Calculations with r2SCAN in the unnamed plane-wave code give the band gap, mean nearest-neighbour distance and electron affinity of the 14 films with (11-20) faces that contain nitrogen listed in the table below.

```
crystal	crystal structure	film	band gap (eV)	mean nearest-neighbour distance (Å)	electron affinity (eV)
In2PN(11-20)	P3m1	9.7 Å	0.47	2.22	4.73
Sc3AlN4(11-20)	R-3m	7.7 Å	0.57	2.07	2.87
In3P2N(11-20)	P3m1	7.9 Å	0.95	2.32	4.45
Y2GaInN4(11-20)	R-3m	6.7 Å	0.97	2.10	2.66
Sc2AlInN4(11-20)	R-3m	7.9 Å	1.03	2.08	2.99
YScInN3(11-20)	P3m1	6.7 Å	1.22	2.14	2.66
Al3InN4(11-20)	P3m1	4.8 Å	1.44	1.86	3.90
Al2InN3(11-20)	–	10 Å, In at the surface	1.50	1.89	3.81
Y2ScGaN4(11-20)	R3m	6.6 Å	1.58	2.07	1.84
Al3GaP2N2(11-20)	P3m1	7.0 Å	1.83	2.01	3.69
ScInN2(11-20)	P3m1	3.6 Å	1.84	2.02	2.77
Hf2CN4(11-20)	P-3m1	3.5 Å	1.91	1.66	3.07
ZrZnN2(11-20)	P3m1	9.8 Å	2.53	1.97	1.94
AlBN2(11-20)	P3m1	7.1 Å	2.61	1.62	2.48
```

On the whole, the mean nearest-neighbour distance is smaller where the band gap is larger. This is a tendency, not a strict law. The tendency does not hold for ScInN2(11-20) and Al3InN4(11-20). Here the crystal with the larger band gap, ScInN2(11-20) (1.84 eV against 1.44 eV), has the larger mean nearest-neighbour distance: 2.02 Å against 1.86 Å. The mean nearest-neighbour distance spans a range from 1.62 Å for AlBN2(11-20) up to 2.32 Å for In3P2N(11-20).